Here we collect 7 point defects in crystals that contain silicon and list their substitution energy and change in volume per atom. All values were calculated with PET-OMat-S, using UPET.

| crystal | crystal structure | defect | substitution energy (eV) | change in volume (%) |
|---|---|---|---|---|
| Si5GeSn2 | R3m | Bi-doped, cell of 32 atoms | 1.02 | 2.9 |
| SiGe | zinc blende | P-doped, cell of 32 atoms | 0.06 | -0.9 |
| Y5Si3 | P6_3/mcm | Sn-doped, cell of 32 atoms | -0.01 | 1.3 |
| CoNiSi4 | P4/mmm | Fe-doped, cell of 24 atoms | 0.36 | 0.0 |
| SiGe2Sn3N8 | Pm | Sb-doped, cell of 42 atoms | 1.36 | 0.4 |
| TiSi2 | Fddd | W-doped, cell of 36 atoms | 0.49 | -0.5 |
| ScCo2Si2 | I4/mmm | Pt-doped, cell of 25 atoms | -0.36 | 1.9 |

If we sort the table by substitution energy, Sb-doped SiGe2Sn3N8 comes out on top with 1.36 eV and Pt-doped ScCo2Si2 at the bottom with -0.36 eV. In this table there is no clear relation between substitution energy and change in volume per atom. All defects here are neutral. Their energies refer to atoms exchanged with the pure elements.